This covers 6 crystals that contain tin. For each one the table gives density of states near the Fermi level and density, calculated with GFN1-xTB in tblite.

```
crystal,DOS within 0.2 eV of the Fermi level (states/eV per atom),density (g/cm³)
SiGe6Sn (R3m),0.046,4.8
Si3Ge2SnC2 (R3m),0.218,4.7
Si8SnC (R3m),0.222,2.9
Si6SnC (R3m),0.275,3.1
SnC7 (P3m1),0.282,5.6
Si6SnC3 (Cm),0.314,3.8
```

The density ranges from 2.9 g/cm³ for Si8SnC to 5.6 g/cm³ for SnC7. I see no clear link between density and density of states near the Fermi level in this table.